Calculations with TPSS in VASP 6.6.1 gave the maximum zone-centre phonon frequency without LO shift, density, volume per atom and band gap of 6 elemental crystals, which are listed in the table.

| crystal | structure | max. phonon at Γ, no LO shift (cm⁻¹) | density (g/cm³) | volume per atom (Å³) | band gap (eV) |
|---|---|---|---|---|---|
| Ir | hcp | 201 | 22.172 | 14.40 | 0.0 |
| Sn | diamond | 180 | 5.451 | 36.16 | 0.0 |
| Ge | P6_3/mmc | 282 | 5.078 | 23.75 | 0.0 |
| Ge | diamond | 281 | 5.075 | 23.76 | 0.0 |
| Se | P3_121 | 221 | 4.702 | 27.89 | 0.9 |
| C | diamond | 1293 | 3.501 | 5.70 | 4.2 |

In most pairs of crystals, the one with the higher maximum zone-centre phonon frequency without LO shift had the lower density. Ge (P6_3/mmc) and Se did not fit this. The maximum zone-centre phonon frequency without LO shift of Ge (P6_3/mmc) was higher (282 cm⁻¹ against 221 cm⁻¹), but its density, 5.078 g/cm³, was higher than the 4.702 g/cm³ of Se.